**Crystals of space group Pmm2 that contain oxygen, computed effective hole mass and band gap**

Below are the effective hole mass and band gap of 6 crystals of space group Pmm2 that contain oxygen, each obtained from an r2SCAN calculation in VASP. The structures used here were first relaxed with PBE.

| crystal | hole mass (mₑ) | band gap (eV) |
|---|---|---|
| CsRbNa4B2O6 | 2.7 | 3.718 |
| BaTi2SnO6 | 1.4 | 2.034 |
| KScHf2O6 | 1.8 | 3.334 |
| CsLiTa2O6 | 1.5 | 3.226 |
| Li2TiWO6 | 1.6 | 1.560 |
| TaAlPb2O6 | 0.5 | 1.943 |

- TaAlPb2O6 sits at the bottom in effective hole mass with 0.5 mₑ. CsRbNa4B2O6 sits at the top with 2.7 mₑ.
- Where the effective hole mass is larger, the band gap is usually larger too.
- Li2TiWO6 runs against this: its effective hole mass is larger than that of BaTi2SnO6 (1.6 mₑ against 1.4 mₑ), yet its band gap is smaller (1.560 eV against 2.034 eV).